**Calculated formation energy and mean nearest-neighbour distance of crystals that contain aluminium**

Calculations with r2SCAN in VASP 6.6.1 supply the formation energy and mean nearest-neighbour distance of the 11 crystals that contain aluminium gathered in the following table.

| crystal | formation energy (eV/atom) | mean nearest-neighbour distance (Å) |
|---|---|---|
| Y3Al4Ni (Im-3m) | −0.1825 | 3.016 |
| AlGaIn2Te4 (I-42m) | −0.4112 | 2.830 |
| AlCuAgPd (F-43m) | −0.3227 | 2.648 |
| Al3Sb2P (Cm) | −0.3661 | 2.500 |
| Al3Ga2InP6 (Pm) | −0.5939 | 2.373 |
| BaAl2C2 (P-3m1) | −0.1433 | 2.282 |
| AlInS3 (Cc) | −0.9877 | 2.268 |
| YSc2AlN4 (Pmm2) | −1.7780 | 2.207 |
| Al3BP4 (Cc) | −0.5182 | 2.174 |
| ScAl2InN4 (I-4m2) | −1.1205 | 2.031 |
| AlGaB4N6 (Pm) | −0.9283 | 1.593 |

- In general, a larger mean nearest-neighbour distance goes together with a higher formation energy, though not in every case.
- Against this tendency, AlGaIn2Te4 has a larger mean nearest-neighbour distance than BaAl2C2 (2.830 Å against 2.282 Å) but a lower formation energy (−0.4112 eV/atom against −0.1433 eV/atom).
- Despite almost equal mean nearest-neighbour distances, 2.282 Å for BaAl2C2 and 2.268 Å for AlInS3, the two differ clearly in formation energy: −0.1433 eV/atom against −0.9877 eV/atom.
- The formation energy ranges from −1.7780 eV/atom for YSc2AlN4 to −0.1433 eV/atom for BaAl2C2.
- Splitting the table, the 3 crystals that contain nitrogen average −1.2756 eV/atom in formation energy, and the rest −0.4407 eV/atom.